## Computed band gaps across crystals that contain selenium

The table lists the band gaps of 8 crystals that contain selenium, calculated with WC in Elk. These calculations start from structures relaxed with another method, r2SCAN. Values of mean atomic mass follow from each formula and are not outputs of the calculations.

| crystal | structure | mean atomic mass (u) | band gap (eV) |
|---|---|---|---|
| RbLiSe | P4/nmm | 57 | 2.27 |
| BeCdSeS | Pmm2 | 58 | 1.39 |
| Al3AgAs2Se2 | P-4m2 | 62 | 1.00 |
| In2CdSe4 | I-4 | 94 | 0.89 |
| MgSiSe3 | R-3 | 58 | 0.76 |
| Cd4Se3S | P-43m | 90 | 0.49 |
| ScRhSe | half-Heusler | 76 | 0.00 |
| TlMo6Se8 | R-3 | 94 | 0.00 |

As a tendency, mean atomic mass and band gap move in opposite directions across these crystals. The tendency does not hold for In2CdSe4 and ScRhSe. With 94 u against 76 u, In2CdSe4 leads in mean atomic mass, while its band gap of 0.89 eV is larger than the 0.00 eV of ScRhSe.